### A table of volume per atom, density of states near the Fermi level, density and Fermi velocity for crystals of two elements

The table below lists the volume per atom, density of states near the Fermi level, density and Fermi velocity of 10 crystals of two elements, all calculated with RPBE in VASP. RPBE usually gives volumes slightly larger than measured, and so densities slightly too low.

```
crystal     structure  volume per atom (Å³)  DOS within 0.2 eV of the Fermi level (states/eV per atom)  density (g/cm³)  mean Fermi velocity (×10⁵ m/s)
Ga2Pt    antifluorite                 18.57                                                       0.44             10.0                             9.4
TiCu           P4/nmm                 14.90                                                       0.63              6.2                             3.5
MoB              Cmcm                 10.54                                                       0.47              8.4                             5.6
AgMo             Cmmm                 16.85                                                       0.74             10.0                             5.3
ScBi        rock salt                 28.39                                                       0.20              7.4                             5.9
HfTa3           P-6m2                 19.84                                                       1.46             15.1                             3.3
CdTe        rock salt                 30.03                                                       0.43              6.6                             5.1
AlCu        CsCl type                 13.82                                                       0.37              5.4                             8.2
ZnCu        CsCl type                 13.58                                                       0.26              7.9                            13.3
AlCo           P4/nmm                 12.84                                                       0.76              5.6                             3.1
```

No other crystal in the table reaches the density of states near the Fermi level of HfTa3, 1.46 states/eV per atom, and none falls below that of ScBi, 0.20 states/eV per atom. In most rows, density of states near the Fermi level and Fermi velocity pull in opposite directions: a higher density of states near the Fermi level usually comes with a lower Fermi velocity. Ga2Pt and ScBi do not fit the pattern. The density of states near the Fermi level of Ga2Pt, 0.44 states/eV per atom, is higher than that of ScBi, 0.20 states/eV per atom, but its Fermi velocity is higher: 9.4 ×10⁵ m/s versus 5.9 ×10⁵ m/s. Comparing MoB with CdTe gives one more exception. The higher density of states near the Fermi level belongs to MoB, at 0.47 states/eV per atom against 0.43 states/eV per atom, but its Fermi velocity of 5.6 ×10⁵ m/s is still higher than the 5.1 ×10⁵ m/s of CdTe.